## Maximum atomic spin moment and gap between filled and empty levels across point defects in crystals that contain tin

The values in this table are maximum atomic spin moment and gap between filled and empty levels for 19 point defects in crystals that contain tin, calculated in VASP 6.6.1 at the rev-vdW-DF2 level.

| crystal | crystal structure | defect | max. spin moment of an atom (μB) | gap between filled and empty levels (eV) |
|---|---|---|---|---|
| SnSeS | P6_3mc | As-doped, +1.6% biaxial strain in the (0001) plane, cell of 24 atoms | 0.209 | 0.000 |
| TiSnSe2S2 | P3m1 | Se vacancy (next to 3 Ti), cell of 23 atoms | 0.521 | 0.000 |
| MoSnS4 | P-6m2 | Mo vacancy, +2.4% biaxial strain in the (0001) plane, cell of 23 atoms | 0.244 | 0.000 |
| HfSnSe2S2 | P3m1 | Fe-doped, cell of 24 atoms | 1.640 | 0.000 |
| SnPb4Te2S3 | R3m | Pb vacancy (site 2 of 4), cell of 29 atoms | 0.000 | 0.000 |
| PtSn2SeS5 | P3m1 | Fe-doped, cell of 36 atoms | 1.680 | 0.000 |
| PtSnS4 | P3m1 | Cr-doped, cell of 24 atoms | 2.573 | 0.000 |
| GeSnS4 | P-3m1 | P-doped, cell of 24 atoms | 0.225 | 0.000 |
| Sn2SeS3 | P3m1 | As-doped, cell of 36 atoms | 0.213 | 0.000 |
| MgSnO3 | R3m | Al-doped, +2% biaxial strain in the (0001) plane, cell of 35 atoms | 0.157 | 0.000 |
| NiSnCl2O2 | Pmm2 | Cl vacancy (next to 2 Ni), cell of 23 atoms | 1.487 | 0.056 |
| SnSe | Pnma | 12.5% Al | 0.142 | 0.078 |
| GeSnSe2 | Pmn2_1 | 25% Al | 0.145 | 0.096 |
| Sn4SeS7 | P3m1 | P-doped, cell of 36 atoms | 0.228 | 0.099 |
| SnBr2 | Pnma | Br vacancy (1-fold site), cell of 23 atoms | 0.173 | 0.172 |
| SnS2 | CdI2 type | N-doped, cell of 27 atoms | 0.505 | 0.250 |
| SnH4N2F2 | C2/m | Sn vacancy, cell of 35 atoms | 0.569 | 0.293 |
| SnCl2 | Pnma | 12.5% Bi | 0.403 | 0.499 |
| BaSnF4 | P4/nmm | In-doped, cell of 24 atoms | 0.383 | 0.521 |

The maximum atomic spin moment is largest for Cr-doped PtSnS4, with 2.573 μB, and smallest for the Pb vacancy in SnPb4Te2S3, with 0.000 μB. In this table there is no clear relation between the maximum atomic spin moment and the gap between filled and empty levels.